Effective electron mass, minimum direct gap and elastic constant C11 of crystals that contain hydrogen

This table reports calculated effective electron mass, minimum direct gap and elastic constant C11 for 9 crystals that contain hydrogen. The calculations were made with PBEsol in GPAW 26.7.0.

```
crystal   structure  electron mass (mₑ)  minimum direct gap (eV)  C11 (GPa)
CsNaGeH6      F-43m                 0.4                      1.1         32
Li2PtH4      I4/mmm                 0.4                      2.2         94
YH2F         P4/mmm                 0.8                      2.4        100
RbH       rock salt                 0.5                      2.7         29
LiH       rock salt                 0.3                      2.7         93
K4HI3        P4/mmm                 0.4                      3.4         20
Na2HCl         R-3m                 0.5                      4.0         41
Ba2HF3          R3m                 1.6                      4.1         86
K4HF3        P4/mmm                 0.6                      4.2         48
```

In this table, the elastic constant C11 and the effective electron mass show no clear relation to each other. Among these crystals, the elastic constant C11 reaches its maximum of 100 GPa for YH2F and its minimum of 20 GPa for K4HI3.